Calculations with SevenNet-l3i5, run in SevenNet, gave the elastic constant C12, formation energy and Debye temperature of 12 crystals of space group P4/mmm, which are listed in the table. Unlike the other columns, the mean atomic mass did not come from the calculations. It followed directly from the formula.

\begin{tabular}{lrrrr}
\hline
crystal & mean atomic mass (u) & C12 (GPa) & formation energy (eV/atom) & elastic Debye temperature (K) \\
\hline
Cu6SnSb & 77.7 & 97.62 & 0.0516 & 203.0 \\
NaCuF2 & 31.1 & 60.03 & -1.8180 & 266.3 \\
BaMg4Si3 & 39.9 & 34.58 & -0.2598 & 328.1 \\
LiLaRu2O6 & 44.4 & 100.26 & -1.6009 & 333.4 \\
TiAl6W & 49.2 & 154.33 & -0.3196 & 349.7 \\
Co2NiSn & 73.8 & 156.13 & -0.0197 & 360.8 \\
V2ZnAl & 48.6 & 107.22 & -0.1213 & 364.3 \\
Sr2TaRuO6 & 55.3 & 115.61 & -2.4326 & 446.0 \\
Ce3ZrO8 & 53.3 & 177.20 & -3.3920 & 473.6 \\
Sr2CaSn3O9 & 47.7 & 77.77 & -2.1362 & 526.6 \\
Sr3Zr2SnO9 & 47.2 & 72.52 & -2.8584 & 542.5 \\
ScAlN2 & 25.0 & 85.47 & -1.4277 & 890.9 \\
\hline
\end{tabular}

Crystals with a higher mean atomic mass mostly had a higher elastic constant C12 as well. Against this tendency, Cu6SnSb had a higher mean atomic mass than TiAl6W (77.7 u against 49.2 u) but an elastic constant C12 that was lower (97.62 GPa against 154.33 GPa). The highest elastic constant C12 in the table was found for Ce3ZrO8 (177.20 GPa), the lowest elastic constant C12 for BaMg4Si3 (34.58 GPa).